**Degree of spin polarisation near the Fermi level, density of states near the Fermi level and Fermi velocity for crystals of space group P4mm**

For 9 crystals of space group P4mm, degree of spin polarisation near the Fermi level, density of states near the Fermi level and Fermi velocity were calculated with rev-vdW-DF2, using VASP. Unlike the other columns, mean atomic mass needs no calculation beyond the formula.

| crystal | degree of spin polarisation (%) | DOS within 0.2 eV of the Fermi level (states/eV per atom) | mean atomic mass (u) | mean Fermi velocity (×10⁵ m/s) |
|---|---|---|---|---|
| Co2SeS | 24.53 | 1.09 | 57 | 2.3 |
| Fe2PBr | 23.72 | 0.68 | 56 | 2.5 |
| Cr2TeSe | 47.10 | 0.77 | 78 | 2.2 |
| InFePBr | 9.12 | 0.68 | 70 | 2.7 |
| Mn2AsCl | 58.31 | 0.79 | 55 | 2.0 |
| Fe2PCl | 23.65 | 0.67 | 45 | 2.3 |
| MnGeO2 | 2.92 | 0.32 | 40 | 3.6 |
| Mn2SeS | 0.06 | 0.61 | 55 | 2.6 |
| MnZnO2 | 16.29 | 0.25 | 38 | 4.7 |

The density of states near the Fermi level and the Fermi velocity tend to move in opposite directions: a higher density of states near the Fermi level mostly comes with a lower Fermi velocity. An exception: Co2SeS has a higher density of states near the Fermi level than Cr2TeSe (1.09 states/eV per atom against 0.77 states/eV per atom), while its Fermi velocity is higher (2.3 ×10⁵ m/s against 2.2 ×10⁵ m/s). Co2SeS has the highest density of states near the Fermi level in the table, 1.09 states/eV per atom, and MnZnO2 the lowest, 0.25 states/eV per atom. Split by whether they contain manganese, the crystals give mean density of states near the Fermi level values of 0.49 states/eV per atom (4 crystals) and 0.78 states/eV per atom (the rest).